**Computed values for crystals of space group Cm: mean nearest-neighbour distance and density**

We look at 12 crystals of space group Cm in this table. The columns hold the mean nearest-neighbour distance and density. Every value was calculated with VASP 6.6.1 using SCAN.

| crystal | mean nearest-neighbour distance (Å) | density (g/cm³) |
|---|---|---|
| Ga4In2As3P3 | 2.4300 | 4.939 |
| Si9Sn | 2.3666 | 2.907 |
| Si9Ge | 2.3524 | 2.670 |
| Ga2AsP | 2.3878 | 4.753 |
| AlInS3 | 2.3702 | 3.770 |
| SiGeN2O | 1.6984 | 3.733 |
| Al3Ga2InP6 | 2.3709 | 3.408 |
| Al3Ga2InP5N | 2.2271 | 3.632 |
| AlInSe3 | 2.5130 | 5.147 |
| Al3Ga2InP2N4 | 2.0195 | 4.368 |
| ScIn3O6 | 2.0716 | 6.262 |
| AlInO3 | 1.8884 | 5.716 |

Look at the mean nearest-neighbour distance and density columns side by side. No clear trend appears in this set. In this table, 3 crystals contain silicon. Their mean density is 3.103 g/cm³. The remaining crystals average 4.666 g/cm³.